Here are 9 tantalum-doped crystals with their maximum atomic spin moment and distance to the site's neighbours. None of these numbers were measured. They come from PBEsol calculations run in GPAW.

```
crystal	crystal structure	defect	max. spin moment of an atom (μB)	mean distance to neighbours (Å)
Ba2NbFeO6	Fm-3m	Ta-doped, cell of 40 atoms	3.950	2.00
Ca3VAs2C	P-6m2	Ta-doped, cell of 28 atoms	1.734	2.13
ScFe2	cubic Laves	Ta-doped, cell of 24 atoms	1.661	2.85
TiAl4Ag2Mo	P4/mmm	Ta-doped, cell of 32 atoms	0.771	2.73
TiSi2O6	C222	Ta-doped, cell of 36 atoms	0.575	1.90
Si2GeSnO8	Immm	Ta-doped, cell of 48 atoms	0.567	1.99
Si2Ge3Sn	Imm2	Ta-doped, cell of 30 atoms	0.536	2.54
SiGe	Pmma	Ta-doped, cell of 32 atoms	0.467	2.51
ZrHf2TiO8	Pm	Ta-doped, cell of 24 atoms	0.436	2.07
```

At the top for distance to the site's neighbours stands Ta-doped ScFe2, with 2.85 Å. At the bottom stands Ta-doped TiSi2O6, with 1.90 Å. The maximum atomic spin moment and the distance to the site's neighbours show no clear link in this table. The 4 crystals that contain oxygen have a mean distance to the site's neighbours of 1.99 Å. The others average 2.55 Å.